## Band gaps of crystals that contain silicon

For 10 crystals that contain silicon, we calculated the band gaps with optB88-vdW, using Quantum ESPRESSO 7.5. The results are collected in the following table. For the geometry, we used structures that had already been relaxed with PBEsol. The mean atomic mass in the table is not a calculated result. It follows directly from the formula.

| crystal | structure | band gap (eV) | mean atomic mass (u) |
|---|---|---|---|
| HfSi2 | fluorite | 0.000 | 78.22 |
| SiGe3O8 | R-3 | 1.669 | 31.16 |
| W2MoSi6 | C222 | 0.000 | 70.24 |
| NiPdSi2 | P4mm | 0.000 | 55.32 |
| Si11Ge3 | Imm2 | 0.554 | 37.63 |
| HfSi2GeSn2N8 | Cm | 1.163 | 46.91 |
| Cs2SiF6 | Fm-3m | 7.182 | 45.32 |
| Ti3TaSi4 | Pmmm | 0.000 | 54.61 |
| Si2GeO6 | C222 | 4.586 | 24.98 |
| IrRuSi4 | R-3m | 0.000 | 67.61 |

Crystals with a larger band gap mostly have a lower mean atomic mass. An exception: Cs2SiF6 has a band gap of 7.182 eV and SiGe3O8 one of 1.669 eV, so the band gap of Cs2SiF6 is larger. Even so, the mean atomic mass of Cs2SiF6 (45.32 u) is higher than that of SiGe3O8 (31.16 u).